## Survey of minimum direct gaps across crystals of three elements

For 14 crystals of three elements, the minimum direct gaps were calculated with mBJ using VASP 6.6.1, and the results are collected in the table below. The geometries used here are not relaxed with the same method as the properties. They come from an earlier relaxation with PBE. Of the quantities tabulated, only the mean atomic mass is obtained from the formula rather than calculated.

```
crystal   structure  minimum direct gap (eV)  mean atomic mass (u)
Zn2HgO3          Cm                    0.939                    63
NaLiSe2    P6_3/mmc                    1.154                    47
ZrHfSe4      P2_1/m                    1.219                    98
Si2SnSe6         C2                    1.380                    72
YSc2N3         Immm                    1.472                    37
GaIn3P4       P-43m                    1.588                    67
GaInO3       I4/mcm                    2.087                    47
BiFeO3          R3c                    2.410                    63
MgZn2O3        Imm2                    3.208                    34
ScGaO3     P6_3/mmc                    4.919                    33
Y3AlO6           R3                    6.159                    39
SiCO4         F-43m                    7.644                    17
HfSi2O6          C2                    7.851                    37
BeSO4           I-4                   10.220                    18
```

The minimum direct gap ranges from 0.939 eV for Zn2HgO3 up to 10.220 eV for BeSO4. The minimum direct gap and the mean atomic mass broadly move in opposite directions: entries whose minimum direct gap is larger mostly have a mean atomic mass that is lower. An exception is GaIn3P4 compared with NaLiSe2: although the minimum direct gap of GaIn3P4 is larger (1.588 eV against 1.154 eV), its mean atomic mass is higher (67 u against 47 u). Averaged over the 9 crystals that contain oxygen, the minimum direct gap is 5.049 eV. For the remaining crystals the average is 1.363 eV.